**Maximum gap near the Fermi level and maximum atomic spin moment across point defects in crystals that contain silicon**

Table below has 11 point defects in crystals that contain silicon. Columns: maximum gap near the Fermi level and maximum atomic spin moment. All values calculated with LDA in VASP 6.6.1. Geometry came from an earlier relaxation with r2SCAN, not with the method used here.

```
crystal   crystal structure                                      defect  max. gap near the Fermi level (eV)  max. spin moment of an atom (μB)
HfSiO4             I4_1/amd                  Zn-doped, cell of 48 atoms                               4.930                               0.3
Si3Ge3N8                 Cc   N vacancy (site 6 of 8), cell of 27 atoms                               1.785                               0.2
SiO2                 rutile                  Au-doped, cell of 48 atoms                               3.106                               0.5
Zr3Si3N8                 R3                   C-doped, cell of 28 atoms                               1.653                               0.2
BeSiN2               Pna2_1                  Bi-doped, cell of 64 atoms                               2.306                               0.2
BeSiAs2               I-42d                As vacancy, cell of 31 atoms                               0.380                               0.1
ZnSiN2                I-42d                  Li-doped, cell of 32 atoms                               3.250                               0.1
ZnSiO3                  R-3                  Au-doped, cell of 40 atoms                               1.887                               0.5
SiC                  P6_3mc           Co interstitial, cell of 73 atoms                               0.955                               0.6
Si3N4                P6_3/m                  Nb-doped, cell of 42 atoms                               2.258                               0.6
SiGe5N8                  Pm  Ge vacancy (site 3 of 5), cell of 27 atoms                               1.804                               0.6
```

Maximum atomic spin moment shows no clear dependence on maximum gap near the Fermi level in these rows. The maximum gap near the Fermi level of Zn-doped HfSiO4 is the largest here, 4.930 eV. That of the As vacancy in BeSiAs2 is the smallest, 0.380 eV. The N vacancy in Si3Ge3N8 and the Ge vacancy in SiGe5N8 have nearly the same maximum gap near the Fermi level (1.785 eV and 1.804 eV). Their maximum atomic spin moments differ clearly: 0.2 μB and 0.6 μB.